This table covers 11 point defects in crystals that contain carbon. It gives their defect formation energy and maximum gap near the Fermi level, calculated with PBEsol. The program was SIESTA.

| crystal | crystal structure | defect | defect formation energy (eV) | max. gap near the Fermi level (eV) |
|---|---|---|---|---|
| SrC2 | I4/mmm | H interstitial, cell of 25 atoms | 0.27 | 1.3 |
| VInC2 | R3m | F interstitial, cell of 29 atoms | -0.82 | 0.8 |
| NiCO3 | R-3c | H interstitial, cell of 41 atoms | 1.18 | 1.2 |
| HfC | zinc blende | Cu interstitial, cell of 33 atoms | -0.68 | 0.3 |
| TiSiC2 | P3m1 | Ti-on-Si antisite (site 4 of 4), cell of 48 atoms | 0.02 | 0.8 |
| SnC | I-4m2 | H interstitial, −1.5% biaxial strain in the (001) plane, cell of 33 atoms | 1.97 | 0.5 |
| SiC | I-4m2 | C-on-Si antisite, +1% biaxial strain in the (001) plane, cell of 32 atoms | 3.92 | 1.1 |
| BC2N | P222_1 | N interstitial, −0.8% biaxial strain in the (010) plane, cell of 65 atoms | 7.78 | 0.9 |
| Na2PdC2 | P-3m1 | Pd-on-Na antisite, −2% biaxial strain in the (0001) plane, cell of 30 atoms | 2.18 | 0.5 |
| GeSiC2 | R3m | Ge-on-C antisite (next to 1 Ge and 3 Si), cell of 28 atoms | 3.23 | 1.2 |
| LiC | Immm | H interstitial, −1.2% biaxial strain in the (001) plane, cell of 33 atoms | 1.04 | 2.2 |

The H interstitial in LiC has the largest maximum gap near the Fermi level in the table, 2.2 eV. The Cu interstitial in HfC has the smallest maximum gap near the Fermi level, 0.3 eV. Sorting by maximum gap near the Fermi level gives no clear order in the defect formation energy. The defects are neutral. Their energies refer to atoms exchanged with the pure elements.